Table of volume per atom, band gap and density, calculated with r2SCAN in the unnamed plane-wave code, covering 9 crystals that contain germanium. The mean atomic mass needs no calculation beyond the formula.

| crystal | structure | volume per atom (Å³) | band gap (eV) | density (g/cm³) | mean atomic mass (u) |
|---|---|---|---|---|---|
| Ta2W3Si8Ge2 | Fmm2 | 14.148 | 0.0 | 10.04 | 85.6 |
| Ni2PdIrSi2Ge2 | Pm | 13.962 | 0.0 | 9.18 | 77.2 |
| GeSn2Pb2 | Imm2 | 35.318 | 0.0 | 6.81 | 144.9 |
| SiGeO4 | Pmmm | 8.553 | 3.9 | 5.33 | 27.5 |
| Li2AgGe | R-3m | 15.204 | 0.0 | 5.31 | 48.6 |
| Zr2SiGeO8 | I-4m2 | 11.371 | 5.2 | 5.00 | 34.3 |
| AlInSiGeO7 | P1 | 11.097 | 3.8 | 4.82 | 32.2 |
| Ge2N2O | Cmc2_1 | 13.801 | 3.4 | 4.55 | 37.9 |
| MgGeAs2 | I-42d | 24.664 | 1.2 | 4.15 | 61.7 |

Taking only the 4 crystals that contain oxygen gives a mean band gap of 4.1 eV. All other entries give 0.2 eV. There is a general tendency here for a larger band gap to go with a lower mean atomic mass. Compare Zr2SiGeO8 with SiGeO4: Zr2SiGeO8 has the larger band gap (5.2 eV against 3.9 eV) but the higher mean atomic mass (34.3 u against 27.5 u).